I calculated the density, mean nearest-neighbour distance and extinction coefficient at 193 nm of 9 crystals that contain silicon with r2SCAN+D3(BJ), using VASP 6.6.1, and the values are collected in the table below. The mean atomic mass I list is simply worked out from the formula of each crystal.

| crystal | density (g/cm³) | mean atomic mass (u) | mean nearest-neighbour distance (Å) | extinction coefficient at 193 nm |
|---|---|---|---|---|
| SiO2 (CdI2 type) | 3.6 | 20 | 1.787 | 0.00 |
| SiSbS3 (R-3) | 3.5 | 49 | 2.265 | 1.45 |
| Si2Sb2TeS5 (P1) | 3.9 | 59 | 2.280 | 1.68 |
| SiS2 (CdI2 type) | 2.8 | 31 | 2.299 | 1.90 |
| Si2Sb2Te3S3 (P1) | 4.6 | 78 | 2.375 | 1.88 |
| SiSbTe2S (P1) | 4.9 | 87 | 2.425 | 1.95 |
| SiSe2 (CdI2 type) | 4.8 | 62 | 2.460 | 2.74 |
| SiSbTe3 (R-3) | 5.5 | 107 | 2.593 | 2.09 |
| SiTe2 (CdI2 type) | 5.6 | 94 | 2.711 | 2.22 |

I see a general trend: a larger mean nearest-neighbour distance usually comes with a higher extinction coefficient at 193 nm. Compare Si2Sb2Te3S3 with SiS2. The mean nearest-neighbour distance of Si2Sb2Te3S3 is 2.375 Å, that of SiS2 2.299 Å, but the extinction coefficient at 193 nm of Si2Sb2Te3S3, 1.88, is lower than that of SiS2, 1.90. The spread in extinction coefficient at 193 nm is set by SiSe2, at 2.74, and SiO2, at 0.00. When only one element is replaced by the next one down its group, the extinction coefficient at 193 nm goes up and down: SiO2 0.00, SiS2 1.90, SiSe2 2.74, SiTe2 2.22.